Runs with PBEsol in Quantum ESPRESSO 7.5 give the density and mean nearest-neighbour distance of 19 crystals of space group Imm2 shown below.

\begin{tabular}{lrr}
\hline
crystal & density (g/cm³) & mean nearest-neighbour distance (Å) \\
\hline
Pt7Si4 & 15.4 & 2.4199 \\
IrRu3 & 15.3 & 2.6394 \\
Hf3Ti & 11.8 & 3.0122 \\
Nb2RuWN3 & 10.9 & 2.1166 \\
BaSrPb2O6 & 8.0 & 2.2470 \\
Cd2WC2 & 7.9 & 2.1488 \\
CdHg2Te3 & 7.2 & 2.8190 \\
SiGeSn2O8 & 6.2 & 1.8610 \\
In2BSb3 & 6.0 & 2.4650 \\
YScGaN3 & 5.8 & 2.1901 \\
Ga6InSb7 & 5.6 & 2.6543 \\
Ga2InSbAs2 & 5.5 & 2.5158 \\
Ga3SbAs2 & 5.4 & 2.4810 \\
AlGaInSb3 & 5.2 & 2.6871 \\
Al2In3Sb5 & 5.2 & 2.7099 \\
AlIn2As3 & 5.1 & 2.5145 \\
GaIn2AsP2 & 5.0 & 2.4361 \\
Ga2S3 & 3.7 & 2.2491 \\
Ca6SiGeO2 & 3.0 & 2.4869 \\
\hline
\end{tabular}

Sorted by density, the crystals show no clear pattern in mean nearest-neighbour distance. Of all entries, Ca6SiGeO2 shows the lowest density, 3.0 g/cm³, and Pt7Si4 the highest density, 15.4 g/cm³.